# Computed mean nearest-neighbour distance and formation energy for a set of crystals that contain nickel

This entry collects the mean nearest-neighbour distance and formation energy of 10 crystals that contain nickel. The values are results of rev-vdW-DF2 calculations performed with VASP 6.6.1.

| crystal | structure | mean nearest-neighbour distance (Å) | formation energy (eV/atom) |
|---|---|---|---|
| Ni2SbTe2 | P6_3/mmc | 2.5834 | -0.276 |
| NiCuPdSn | Pmn2_1 | 2.6644 | -0.222 |
| NiPb3Te4 | R3m | 2.9058 | -0.096 |
| CrNiCl6 | R3 | 2.3057 | -0.956 |
| NiBrCl | Cc | 2.2272 | -0.562 |
| CoNiSi2 | Pmc2_1 | 2.2687 | -0.538 |
| Ni2PCl | P4mm | 2.2592 | -0.184 |
| InNiSi | I4mm | 2.5516 | 0.034 |
| NiBN2 | P-6m2 | 1.6386 | 0.249 |
| NiPt3Te4 | R3m | 2.5903 | -0.267 |

Of the crystals in the table, NiPb3Te4 has the largest mean nearest-neighbour distance, at 2.9058 Å, and NiBN2 the smallest, at 1.6386 Å. For the crystals listed, knowledge of the formation energy gives little indication of the mean nearest-neighbour distance.